# Defect formation energy and outward shift of the neighbours of point defects in crystals that contain rubidium

We ran PET-OMat-S in UPET on 14 point defects in crystals that contain rubidium. What came out is the defect formation energy and outward shift of the neighbours you see in the table.

| crystal | crystal structure | defect | defect formation energy (eV) | mean outward shift of neighbours (Å) |
|---|---|---|---|---|
| CsRbZrCl6 | F-43m | Cs vacancy, cell of 35 atoms | 4.00 | 0.05 |
| RbTl5BrCl5 | Pmmm | Br-on-Cl antisite (site 1 of 3), cell of 24 atoms | 0.36 | 0.07 |
| RbH | rock salt | Rb vacancy, cell of 31 atoms | 1.35 | 0.23 |
| RbF | rock salt | F vacancy, cell of 31 atoms | 0.48 | 0.10 |
| Rb2TeCl6 | Fm-3m | Cl vacancy, cell of 35 atoms | 2.03 | -0.28 |
| RbNiCl3 | P6_3/mmc | Cl vacancy, cell of 29 atoms | 1.96 | 0.14 |
| Rb4FeSbCl12 | P4/mmm | Cl vacancy (site 2 of 4), cell of 35 atoms | 1.17 | -0.22 |
| RbBr | rock salt | Br vacancy, cell of 31 atoms | 3.82 | 0.14 |
| Rb2MnTe2 | Ibam | Mn vacancy, cell of 29 atoms | 1.00 | 0.27 |
| RbInS2 | I4/mcm | S vacancy, cell of 31 atoms | 2.37 | -0.19 |
| Rb2Zr3OF12 | R-3m | Rb vacancy (site 3 of 3), cell of 35 atoms | 5.49 | 0.04 |
| RbCdF3 | cubic perovskite | Cd vacancy, cell of 39 atoms | 6.66 | 0.15 |
| RbKPt4Se6 | R3m | Pt vacancy (6-fold site), cell of 23 atoms | 2.24 | 0.18 |
| CsRbNi2Cl6 | P-6m2 | Cl vacancy (site 2 of 2), cell of 29 atoms | 1.96 | 0.17 |

The defect formation energy doesn't tell you much about the outward shift of the neighbours here. They aren't related in any clear way. For the outward shift of the neighbours, the two ends are the Mn vacancy in Rb2MnTe2 at 0.27 Å and the Cl vacancy in Rb2TeCl6 at -0.28 Å.